Computed volume per atom and minimum direct gap of crystals of space group Cmcm that contain oxygen

The table below lists the volume per atom and minimum direct gap of 9 crystals of space group Cmcm that contain oxygen. I calculated all values with PBEsol in GPAW.

\begin{tabular}{lrr}
\hline
crystal & volume per atom (Å³) & minimum direct gap (eV) \\
\hline
Pb2O3 & 15.10 & 1.1 \\
SrBiClO2 & 19.55 & 3.5 \\
MgZr2O5 & 13.30 & 4.5 \\
NaHO & 10.40 & 3.0 \\
NaMgVO4 & 11.90 & 3.6 \\
AgNbO3 & 11.86 & 0.8 \\
SrBiIO2 & 22.52 & 3.2 \\
SrBiBrO2 & 20.66 & 3.4 \\
WMoO6 & 13.92 & 0.3 \\
\hline
\end{tabular}

The volume per atom ranges from 10.40 Å³ for NaHO to 22.52 Å³ for SrBiIO2. As far as this table goes, the volume per atom does not follow the minimum direct gap in any recognisable way.